Table of crystals of space group P2_1 that contain oxygen with their computed net spin moment per atom, band gap on the k-point mesh and formation energy

For 9 crystals of space group P2_1 that contain oxygen we calculated the net spin moment per atom, band gap on the k-point mesh and formation energy with PBE+U in VASP, and the table collects the results. Zero stands for any gap under 0.1 eV. Keep in mind that the mean atomic mass comes from the formula, not from the calculations. One caution: from calculations like these we cannot tell whether all of these crystals can be made, and some of them exist only on paper.

```
crystal     net moment per atom (μB)  mean atomic mass (u)  gap on the k-point mesh (eV)  formation energy (eV/atom)
Sr2VAl3O8                       0.14                    31                           2.2                      −3.236
YMgV2O6                         0.30                    31                           1.2                      −2.998
Mn3FeSi2O8                      0.07                    29                           2.5                      −2.516
RbFePO4                         0.00                    34                           3.3                      −2.444
TaVBi3O9                        0.07                    72                           1.7                      −2.298
CrAgOF3                         0.33                    39                           0.0                      −2.083
NbMnBi3O9                       0.21                    66                           0.8                      −2.051
LiVAs2O7                        0.18                    29                           2.3                      −2.044
MnI2O6                          0.00                    45                           2.6                      −1.167
```

If you sort by net spin moment per atom, the band gap on the k-point mesh tends to drop as you go along. It is a tendency, not a strict rule. One pair that breaks the pattern is LiVAs2O7 and TaVBi3O9. The net spin moment per atom of LiVAs2O7 is 0.18 μB and that of TaVBi3O9 is 0.07 μB, yet the band gap on the k-point mesh of LiVAs2O7, 2.3 eV, is larger than the 1.7 eV of TaVBi3O9.